### Crystals of space group Amm2 that contain oxygen: mean nearest-neighbour distance and density

Below are the mean nearest-neighbour distance and density of 9 crystals of space group Amm2 that contain oxygen, all calculated in the unnamed code at the PBE level.

| crystal | mean nearest-neighbour distance (Å) | density (g/cm³) |
|---|---|---|
| CaBe3O4 | 1.679 | 2.778 |
| ZrSiGe2O8 | 1.875 | 5.289 |
| VWO5 | 1.879 | 5.856 |
| ZrTiPb2O6 | 2.033 | 7.446 |
| Zr2HfNbO8 | 2.057 | 7.103 |
| SrHf2SnO6 | 2.116 | 7.535 |
| Sr2ZrHfO6 | 2.174 | 6.208 |
| CsLaZr2O6 | 2.213 | 6.102 |
| ZnPt3S4O2 | 2.220 | 8.353 |

Broadly, mean nearest-neighbour distance and density rise together, so a larger mean nearest-neighbour distance usually means a higher density. Compare CsLaZr2O6 and ZrTiPb2O6: the mean nearest-neighbour distance is 2.213 Å against 2.033 Å, so larger for CsLaZr2O6, but the density of CsLaZr2O6, 6.102 g/cm³, is lower than the 7.446 g/cm³ of ZrTiPb2O6. The mean nearest-neighbour distance hardly separates CsLaZr2O6 (2.213 Å) from ZnPt3S4O2 (2.220 Å), but the density does: 6.102 g/cm³ against 8.353 g/cm³.

Volumes from PBE are usually slightly too large, which makes densities slightly too low.